Calculated band gaps of crystals of three elements

The table below lists the band gaps of 7 crystals of three elements, which I calculated with HSE06@PBE in GPAW. Before these calculations, I relaxed all structures with PBEsol. Unlike the other columns, the mean atomic mass was not calculated but obtained from the formula.

| crystal | mean atomic mass (u) | band gap (eV) |
|---|---|---|
| Ga4GeO8 (C2/m) | 37 | 4.066 |
| NaInCl4 (R-3m) | 47 | 2.957 |
| Zr3Si3N8 (C2) | 34 | 2.830 |
| YAlN2 (R-3m) | 36 | 1.826 |
| AlGaS3 (C2/m) | 39 | 1.791 |
| Li6SbAs (R-3m) | 30 | 1.439 |
| Zn4TeS3 (P3m1) | 61 | 1.107 |

The mean atomic mass and the band gap do not appear to be related in any clear way here. Ga4GeO8 has the largest band gap in the table, at 4.066 eV, while the smallest band gap, 1.107 eV, belongs to Zn4TeS3.